## Calculated transverse speed of sound, elastic constant C44 and maximum zone-centre phonon frequency without LO shift across crystals that contain strontium

Calculations with PBE in Quantum ESPRESSO supplied the transverse speed of sound, elastic constant C44 and maximum zone-centre phonon frequency without LO shift shown here for 15 crystals that contain strontium.

\begin{tabular}{lrrr}
\hline
crystal & transverse speed of sound (km/s) & C44 (GPa) & max. phonon at Γ, no LO shift (cm⁻¹) \\
\hline
Sr2ZrPbO6 (P4/mmm) & 3.4 & 60 & 743.9 \\
BaSrSO (P4/mmm) & 2.8 & 27 & 230.8 \\
Sr2NF (R-3m) & 2.7 & 24 & 413.0 \\
SrSi2 (CdI2 type) & 3.2 & 42 & 402.2 \\
SrPbO3 (cubic perovskite) & 2.8 & 45 & 580.0 \\
BaSrTeO (P4/mmm) & 2.3 & 17 & 183.3 \\
SrMoGeO6 (P312) & 2.9 & 34 & 740.9 \\
SrPbCl4 (R-3m) & 1.7 & 18 & 172.7 \\
SrTaO3 (cubic perovskite) & 3.2 & 53 & 610.4 \\
SrTiO3 (cubic perovskite) & 4.7 & 111 & 510.1 \\
BaSrSeO (P4/mmm) & 2.5 & 23 & 189.2 \\
CsSrF3 (cubic perovskite) & 2.2 & 14 & 317.6 \\
SrHf2PbO6 (P4/mmm) & 3.2 & 75 & 754.0 \\
SrSnO3 (cubic perovskite) & 3.8 & 81 & 650.2 \\
SrZrO3 (cubic perovskite) & 4.2 & 74 & 538.1 \\
\hline
\end{tabular}

At 754.0 cm⁻¹, the maximum zone-centre phonon frequency without LO shift of SrHf2PbO6 is the highest listed. SrPbCl4 sits at the other end with 172.7 cm⁻¹. Across the table, maximum zone-centre phonon frequency without LO shift mostly increases along with elastic constant C44, so a higher elastic constant C44 tends to mean a higher maximum zone-centre phonon frequency without LO shift. For SrTiO3 (elastic constant C44 111 GPa, maximum zone-centre phonon frequency without LO shift 510.1 cm⁻¹) and SrMoGeO6 (elastic constant C44 34 GPa, maximum zone-centre phonon frequency without LO shift 740.9 cm⁻¹), the tendency fails: the higher elastic constant C44 belongs to SrTiO3, yet its maximum zone-centre phonon frequency without LO shift is lower. Along the series BaSrSO 230.8 cm⁻¹, BaSrSeO 189.2 cm⁻¹, BaSrTeO 183.3 cm⁻¹, only one element changes, moving down its group, and the maximum zone-centre phonon frequency without LO shift falls at each step. Of the entries, 3 contain barium. Their mean maximum zone-centre phonon frequency without LO shift is 201.1 cm⁻¹, against 536.1 cm⁻¹ for the remainder.